# Bulk modulus, volume per atom and Fermi velocity in crystals of two elements

For 7 crystals of two elements I computed the bulk modulus, volume per atom and Fermi velocity using PBEsol as implemented in GPAW 26.7.0. The values are collected below.

\begin{tabular}{lrrr}
\hline
crystal & bulk modulus (GPa) & volume per atom (Å³) & mean Fermi velocity (×10⁵ m/s) \\
\hline
RhRu2 (CdI2 type) & 321.18 & 13.4 & 5.46 \\
NbAl2 (P6/mmm) & 139.82 & 16.0 & 4.23 \\
Al2Ir (P4/mmm) & 154.84 & 16.9 & 8.40 \\
MgAu3 (Cu3Au type) & 143.63 & 17.1 & 10.39 \\
NbCd3 (Cu3Au type) & 113.45 & 18.8 & 4.88 \\
AgSe (zinc blende) & 63.10 & 24.9 & 5.27 \\
YTe (rock salt) & 69.62 & 28.0 & 7.95 \\
\hline
\end{tabular}

YTe has the largest volume per atom in the table, 28.0 Å³, and RhRu2 the smallest, 13.4 Å³. There is a tendency for the bulk modulus to be lower in crystals whose volume per atom is larger, but it does not hold for every pair. Compare Al2Ir with NbAl2: the first has the larger volume per atom (16.9 Å³ against 16.0 Å³) and still the higher bulk modulus (154.84 GPa against 139.82 GPa).